The following table contains calculated outward shift of the neighbours, maximum shift of a host atom, defect formation energy and density of states near the Fermi level for 8 phosphorus vacancies in crystals that contain phosphorus. The calculations were done with PBEsol in VASP.

| crystal | crystal structure | defect | mean outward shift of neighbours (Å) | max. shift of a host atom (Å) | defect formation energy (eV) | DOS within 0.4 eV of the Fermi level (states/eV per atom) |
|---|---|---|---|---|---|---|
| Nb4AsP3 | Pmm2 | P vacancy (site 3 of 3), cell of 31 atoms | 0.0 | 0.06 | 4.486 | 0.37 |
| LaCo2P2 | I4/mmm | P vacancy, cell of 24 atoms | 0.0 | 0.11 | 3.352 | 0.80 |
| CaCuP | P6_3/mmc | P vacancy, cell of 23 atoms | 0.1 | 0.12 | 3.840 | 0.33 |
| ZrTi3P2Te4 | – | P vacancy (next to 4 Ti and 2 Zr), sheet, cell of 19 atoms | 0.0 | 0.12 | 3.943 | 0.54 |
| HfRuP | P-62m | P vacancy (next to 6 Hf and 3 Ru), cell of 26 atoms | -0.1 | 0.19 | 4.332 | 0.49 |
| AlIn2P3 | P-3m1 | P vacancy (next to 3 Al and 3 In), cell of 23 atoms | 0.1 | 0.20 | 0.457 | 0.31 |
| Al2Ga2PN3 | P3m1 | P vacancy, cell of 31 atoms | -0.2 | 0.34 | 0.069 | 0.11 |
| Al2Ga2Sb3P | R3m | P vacancy, cell of 31 atoms | -0.2 | 0.89 | 2.394 | 0.15 |

I obtain the largest maximum shift of a host atom for the P vacancy in Al2Ga2Sb3P, with 0.89 Å, and the smallest for the P vacancy in Nb4AsP3, with 0.06 Å. Looking at the densities of states near the Fermi level and maximum shifts of a host atom together, a higher density of states near the Fermi level is mostly accompanied by a smaller maximum shift of a host atom. This does not hold for the P vacancy in ZrTi3P2Te4 and the P vacancy in Nb4AsP3. Although the density of states near the Fermi level of the P vacancy in ZrTi3P2Te4 is higher (0.54 states/eV per atom compared with 0.37 states/eV per atom), its maximum shift of a host atom of 0.12 Å is larger than the 0.06 Å of the P vacancy in Nb4AsP3. I treat all defects as neutral, and the reference for exchanged atoms is the pure elements.